For 6 crystals that contain phosphorus, the table lists the mean nearest-neighbour distance and formation energy as computed with rVV10. I ran all calculations in the unnamed code.

```
crystal          mean nearest-neighbour distance (Å)  formation energy (eV/atom)
BaPbPCl (Pmm2)                                  2.98                     −1.1075
SrPbPI (Pmm2)                                   2.91                     −0.7334
SrPbPBr (Pmm2)                                  2.85                     −0.8632
SrPbPCl (Pmm2)                                  2.78                     −0.9647
Fe2P2Br3N3 (Cm)                                 1.95                     −0.0763
PH5C4SO4 (P-1)                                  1.27                     −0.4520
```

I find the largest mean nearest-neighbour distance for BaPbPCl and the smallest for PH5C4SO4, at 2.98 Å and 1.27 Å respectively. Across the table, the mean nearest-neighbour distance and the formation energy broadly move in opposite directions.

Compare SrPbPI and SrPbPCl. The mean nearest-neighbour distance of SrPbPI is larger (2.91 Å against 2.78 Å), but its formation energy is higher (−0.7334 eV/atom against −0.9647 eV/atom), contrary to the tendency. Along the series SrPbPCl 2.78 Å, SrPbPBr 2.85 Å, SrPbPI 2.91 Å, the mean nearest-neighbour distance rises at every step. Calculations of this type leave open whether each crystal can be made. Several of them are known only on paper.